**Summary of computed electron affinity, mean nearest-neighbour distance, band gap and surface energy for films that contain sulfur**

The table lists the electron affinity, mean nearest-neighbour distance, band gap and surface energy of 9 films that contain sulfur, calculated with r2SCAN in the unnamed plane-wave code.

| crystal | crystal structure | film | electron affinity (eV) | mean nearest-neighbour distance (Å) | band gap (eV) | surface energy (J/m²) |
|---|---|---|---|---|---|---|
| Ag2GeTeS2(010) | Imm2 | 17.8 Å | 4.7 | 2.3756 | 0.490 | 0.3 |
| In2CS(11-20) | R3m | 5.8 Å | 4.3 | 2.2413 | 0.587 | 1.0 |
| SnSeS(110) | Imma | 10.8 Å | 5.2 | 2.5710 | 0.853 | 0.3 |
| Pb7Se2S5(100) | C2/m | 8.2 Å | 3.5 | 2.7408 | 1.405 | 0.4 |
| Hg2SeS(11-20) | P3m1 | 4.2 Å | 4.1 | 2.4880 | 1.576 | 0.1 |
| Mg2Hg2SeS3(11-20) | R3m | 10.5 Å | 4.4 | 2.4550 | 1.733 | 0.4 |
| SrS3(010) | Aea2 | 8.1 Å | 3.4 | 2.2998 | 1.774 | 0.3 |
| CdHgTeS(11-20) | R3m | 4.4 Å | 3.8 | 2.5485 | 1.860 | 0.2 |
| Mg2ZnSe2S(100) | Cmc2_1 | 6.2 Å | 2.9 | 2.4393 | 3.136 | 0.6 |

Crystals with a larger electron affinity generally had a smaller band gap, although the trend was not strict. The trend was broken by Mg2Hg2SeS3(11-20) and Pb7Se2S5(100): although the electron affinity was larger for Mg2Hg2SeS3(11-20) (4.4 eV) than for Pb7Se2S5(100) (3.5 eV), the band gap of Mg2Hg2SeS3(11-20) was larger, at 1.733 eV against 1.405 eV. The band gap ranged from 0.490 eV for Ag2GeTeS2(010) to 3.136 eV for Mg2ZnSe2S(100).